**Calculated density of states near the Fermi level, mean nearest-neighbour distance and density of crystals of two elements**

The table lists the density of states near the Fermi level, mean nearest-neighbour distance and density of 14 crystals of two elements, calculated with optB88-vdW in CP2K. The mean atomic mass is not a calculated result but follows from the chemical formula.

| crystal | structure | DOS within 0.2 eV of the Fermi level (states/eV per atom) | mean nearest-neighbour distance (Å) | density (g/cm³) | mean atomic mass (u) |
|---|---|---|---|---|---|
| Pt2Rh | I4/mmm | 2.014 | 2.763 | 17.8 | 164 |
| ZrIr3 | Cu3Au type | 0.724 | 2.814 | 17.6 | 167 |
| TiW3 | Ama2 | 0.912 | 2.603 | 15.3 | 150 |
| OsO2 | rutile | 0.494 | 1.959 | 11.4 | 74 |
| LuH2 | fluorite | 0.197 | 2.161 | 9.5 | 59 |
| LuS | rock salt | 0.413 | 2.680 | 8.9 | 104 |
| TaSi2 | P6_422 | 0.361 | 2.591 | 8.8 | 79 |
| NbN | WC type | 0.119 | 2.246 | 8.0 | 53 |
| SnO2 | fluorite | 0.021 | 2.243 | 7.2 | 50 |
| RuSe2 | P6_3/mmc | 1.055 | 2.530 | 6.8 | 86 |
| ZrC | rock salt | 0.151 | 2.352 | 6.6 | 52 |
| ZnAl | R-3m | 0.342 | 2.829 | 4.7 | 46 |
| ScN | rock salt | 0.019 | 2.252 | 4.3 | 29 |
| Si5C3 | Cm | 0.100 | 1.954 | 2.9 | 22 |

- With 2.014 states/eV per atom, Pt2Rh shows the highest density of states near the Fermi level. ScN shows the lowest, with 0.019 states/eV per atom.
- A higher mean atomic mass mostly goes with a higher density of states near the Fermi level.
- Compared with ZnAl, NbN has a higher mean atomic mass, 53 u against 46 u, and nevertheless a lower density of states near the Fermi level, 0.119 states/eV per atom against 0.342 states/eV per atom.
- A nearly equal mean atomic mass does not imply a similar density of states near the Fermi level: Pt2Rh and ZrIr3 show 164 u and 167 u, but 2.014 states/eV per atom and 0.724 states/eV per atom.